**Crystals that contain hafnium: density of states near the Fermi level and formation energy**

Below are density of states near the Fermi level and formation energy of 14 crystals that contain hafnium. The values come from PBE calculations run in CP2K. The mean atomic mass column comes from the chemical formula, not from the calculations.

```
crystal	structure	DOS within 0.2 eV of the Fermi level (states/eV per atom)	mean atomic mass (u)	formation energy (eV/atom)
ZrHf	CsCl type	1.829	135	0.136
BaHfGe	P4/nmm	1.238	129	-0.409
HfTaWC3	I4mm	0.340	97	-0.560
Hf5C2N3	I4/mmm	0.231	96	-1.600
Hf2Ta2NbC5	R-3m	0.258	87	-0.862
HfGa2Co2	I4/mmm	0.552	87	-0.261
Hf2NbN3	Immm	0.311	82	-1.588
HfNb3WC5	R3m	0.307	70	-0.567
HfMo2N3	P-3m1	0.499	69	-0.718
Zr2HfN3	P-3m1	0.312	67	-1.866
Zr2HfCN2	Imm2	0.280	67	-1.623
Zr3HfCN3	R3m	0.297	63	-1.636
ZrHfTiN3	Imm2	0.395	60	-1.797
ZrHfTi2Si4	Pmmm	0.544	60	-0.501
```

ZrHf has the highest density of states near the Fermi level, 1.829 states/eV per atom. Hf5C2N3 has the lowest, 0.231 states/eV per atom. In most pairs of crystals, the one with the higher density of states near the Fermi level also has the higher formation energy.

Zr2HfN3 and Hf2Ta2NbC5 go against this tendency. Zr2HfN3 has the higher density of states near the Fermi level (0.312 states/eV per atom against 0.258 states/eV per atom), yet its formation energy is lower: −1.866 eV/atom against −0.862 eV/atom. The 6 crystals that contain carbon have a mean density of states near the Fermi level of 0.286 states/eV per atom. The others average 0.710 states/eV per atom.